Below are 18 crystals of space group Imm2. For each one the table gives the formation energy, maximum zone-centre phonon frequency without LO shift and volume per atom, as calculated with MACE-MPA-0 in MACE 0.3.16.

| crystal | formation energy (eV/atom) | max. phonon at Γ, no LO shift (cm⁻¹) | volume per atom (Å³) |
|---|---|---|---|
| Zn2Hg2SnS5 | -0.399 | 295.9 | 24.86 |
| Ti3Nb2C2N3 | -1.197 | 624.1 | 10.33 |
| WMo3C4 | -0.094 | 621.5 | 10.28 |
| Na2Bi2SeO3 | -1.235 | 407.4 | 21.52 |
| Hf2TaC | -0.148 | 444.1 | 16.54 |
| KNa2AuO2 | -0.888 | 624.0 | 21.28 |
| Al2GaSb2As | -0.230 | 315.8 | 27.66 |
| Ca3ZnO4 | -2.602 | 464.8 | 15.68 |
| ScSbTe2Se | -0.470 | 187.3 | 28.99 |
| MgPb2TeSe2 | -0.663 | 201.1 | 29.07 |
| TiSnAs2Se2 | -0.429 | 243.0 | 22.84 |
| GaIn2Sb2As | -0.155 | 204.5 | 31.80 |
| Mg2CdSnO4 | -1.781 | 560.5 | 16.39 |
| LaYAl2O6 | -3.444 | 725.5 | 10.84 |
| In2WB2 | 0.512 | 587.3 | 15.16 |
| BaCaSn2O6 | -2.326 | 690.3 | 13.87 |
| La2InSi2Pb | -0.393 | 293.4 | 27.28 |
| GaIn2Sb2P | -0.143 | 293.4 | 30.50 |

For maximum zone-centre phonon frequency without LO shift, the extremes are LaYAl2O6 (725.5 cm⁻¹), with the highest value, and ScSbTe2Se (187.3 cm⁻¹), with the lowest value. A higher maximum zone-centre phonon frequency without LO shift mostly comes with a smaller volume per atom in this table, though not in every case.

Exceptions exist. Take KNa2AuO2: its maximum zone-centre phonon frequency without LO shift, 624.0 cm⁻¹, is higher than that of Ca3ZnO4, 464.8 cm⁻¹. Yet its volume per atom, 21.28 Å³, is larger than that of Ca3ZnO4, 15.68 Å³. Splitting the table, the 4 entries that contain antimony come out at a mean maximum zone-centre phonon frequency without LO shift of 250.2 cm⁻¹, compared with 484.5 cm⁻¹ for the remainder. Despite nearly matching maximum zone-centre phonon frequency without LO shift (624.1 cm⁻¹ for Ti3Nb2C2N3, 624.0 cm⁻¹ for KNa2AuO2), the two differ clearly in volume per atom, with 10.33 Å³ and 21.28 Å³.